### Table of density of states near the Fermi level and work function for films with (010) faces that contain vanadium

The table below lists the density of states near the Fermi level and work function of 8 films with (010) faces that contain vanadium, all calculated with PBE in SIESTA. For the crystal structures, a relaxation with another method, PBEsol, was done first.

| crystal | crystal structure | film | DOS within 0.2 eV of the Fermi level (states/eV per atom) | work function (eV) |
|---|---|---|---|---|
| VCo2NiSi2(010) | P2_1/m | 5.3 Å | 1.0 | 4.6 |
| NbVO4(010) | P2_1/c | 7.1 Å | 0.5 | 5.2 |
| Ta4V(010) | Fmmm | 4.6 Å | 1.4 | 4.1 |
| Ti2VSi3(010) | – | 12 Å, V at the surface | 0.8 | 3.7 |
| VPt2(010) | Immm | 9.4 Å | 1.2 | 4.4 |
| Ti5VC6(010) | C2/m | 13.6 Å | 0.3 | 3.3 |
| TaVH(010) | Cm | 8.1 Å | 0.8 | 3.1 |
| NbVS4(010) | Cmmm | 16.6 Å | 0.6 | 5.4 |

The work function ranges from 3.1 eV for TaVH(010) up to 5.4 eV for NbVS4(010). The density of states near the Fermi level does not follow the work function in any obvious way in this set.